This report covers 10 films that contain indium. For each of them I calculated the mean nearest-neighbour distance and surface energy with PET-OMat-S in UPET, and the table gives the values.

| crystal | crystal structure | film | mean nearest-neighbour distance (Å) | surface energy (J/m²) |
|---|---|---|---|---|
| LiIn2(0001) | CdI2 type | 21.7 Å | 3.033 | 0.63 |
| InSb(100) | I-4m2 | 17.9 Å | 3.027 | 0.25 |
| InAg(11-20) | WC type | 6.5 Å | 2.839 | 0.42 |
| Al2GaIn2Sb5(100) | Imm2 | 6.8 Å | 2.725 | 0.44 |
| GaInPt(110) | half-Heusler | 6.5 Å | 2.657 | 0.70 |
| In5AsP4(11-20) | R3m | 4.2 Å | 2.532 | 0.44 |
| AlInBAs3(100) | Imm2 | 3.8 Å | 2.275 | 0.44 |
| ScInN2(001) | I4_1/amd | 4.5 Å | 2.210 | 0.89 |
| Sc3AlInN5(010) | Imm2 | 4.5 Å | 2.137 | 0.91 |
| GaIn2N3(11-20) | P3m1 | 5.1 Å | 2.002 | 1.32 |

As far as I can see, the surface energy tends to run against the mean nearest-neighbour distance: where the mean nearest-neighbour distance is larger, the surface energy is usually lower. The trend does not hold for LiIn2(0001) and InAg(11-20). Although the mean nearest-neighbour distance of LiIn2(0001) is larger (3.033 Å compared with 2.839 Å), its surface energy of 0.63 J/m² is higher than the 0.42 J/m² of InAg(11-20). The mean nearest-neighbour distance ranges from 2.002 Å for GaIn2N3(11-20) to 3.033 Å for LiIn2(0001).